Data brief on crystals of space group C2/m: band gap and effective electron mass

I ran PBEsol calculations in GPAW 26.7.0 on 9 crystals of space group C2/m, and the table below collects their band gap and effective electron mass.

| crystal | band gap (eV) | electron mass (mₑ) |
|---|---|---|
| KY2AgO4 | 2.0 | 0.4 |
| Mn3Hg2O8 | 0.5 | 1.3 |
| V2O5 | 1.5 | 2.0 |
| Ba3V4Pb3S16 | 0.9 | 0.9 |
| Ba3Nb4Pb3S16 | 1.4 | 0.8 |
| Ba2LaSbO6 | 3.9 | 0.6 |
| Sr2ZrSnO6 | 4.0 | 0.5 |
| AgAsO2 | 1.8 | 0.6 |
| Ba3Ta4Pb3S16 | 1.7 | 0.9 |

For effective electron mass, the range runs from 0.4 mₑ for KY2AgO4 up to 2.0 mₑ for V2O5. On the whole, a larger effective electron mass mostly comes with a smaller band gap here.

I note an exception in V2O5 and Ba3V4Pb3S16. The effective electron mass is 2.0 mₑ for V2O5 and 0.9 mₑ for Ba3V4Pb3S16, and the band gap is 1.5 eV and 0.9 eV, so the band gap of V2O5 is larger. Down the group, the effective electron mass goes up and down rather than steadily: Ba3V4Pb3S16 0.9 mₑ, Ba3Nb4Pb3S16 0.8 mₑ, Ba3Ta4Pb3S16 0.9 mₑ.